For 9 nickel vacancies, the defect formation energy, outward shift of the neighbours and maximum shift of a host atom were calculated with PET-OMat-S in UPET and collected in the table below.

<table>
<tr><th>crystal</th><th>crystal structure</th><th>defect</th><th>defect formation energy (eV)</th><th>mean outward shift of neighbours (Å)</th><th>max. shift of a host atom (Å)</th></tr>
<tr><td>Al3Ni</td><td>Cmmm</td><td>Ni vacancy, cell of 47 atoms</td><td>1.44</td><td>0.04</td><td>0.116</td></tr>
<tr><td>HfNi5</td><td>F-43m</td><td>Ni vacancy (16-fold site), cell of 23 atoms</td><td>1.66</td><td>0.01</td><td>0.019</td></tr>
<tr><td>CoNiPd</td><td>P3m1</td><td>Ni vacancy, cell of 26 atoms</td><td>1.62</td><td>-0.01</td><td>0.032</td></tr>
<tr><td>NiPdSi2</td><td>Pmn2_1</td><td>Ni vacancy, cell of 31 atoms</td><td>1.85</td><td>-0.03</td><td>0.150</td></tr>
<tr><td>Zn3Ni2Si</td><td>Fd-3m</td><td>Ni vacancy, cell of 23 atoms</td><td>1.52</td><td>-0.04</td><td>0.069</td></tr>
<tr><td>Ni2AsP</td><td>C2/m</td><td>Ni vacancy (next to 2 As, 2 Ni and 4 P), cell of 31 atoms</td><td>1.05</td><td>-0.06</td><td>0.222</td></tr>
<tr><td>MnNi2Si</td><td>Heusler</td><td>Ni vacancy, cell of 31 atoms</td><td>0.87</td><td>-0.10</td><td>0.226</td></tr>
<tr><td>CoNi2Si6</td><td>Immm</td><td>Ni vacancy, cell of 35 atoms</td><td>2.48</td><td>-0.12</td><td>0.150</td></tr>
<tr><td>ZrNiRuSi2</td><td>I-4m2</td><td>Ni vacancy, cell of 24 atoms</td><td>2.04</td><td>-0.24</td><td>0.237</td></tr>
</table>

- Of all entries, the Ni vacancy in ZrNiRuSi2 had the largest maximum shift of a host atom, at 0.237 Å, and the Ni vacancy in HfNi5 the smallest, at 0.019 Å.
- In most pairs of crystals, the one with the larger maximum shift of a host atom had the smaller outward shift of the neighbours.
- An example that did not follow was the Ni vacancy in Al3Ni against the Ni vacancy in CoNiPd. The maximum shift of a host atom was 0.116 Å for the Ni vacancy in Al3Ni and 0.032 Å for the Ni vacancy in CoNiPd, yet the outward shift of the neighbours of the Ni vacancy in Al3Ni (0.04 Å) was larger than that of the Ni vacancy in CoNiPd (-0.01 Å).

Defect energies were computed for neutral defects, with atoms exchanged with the pure elements.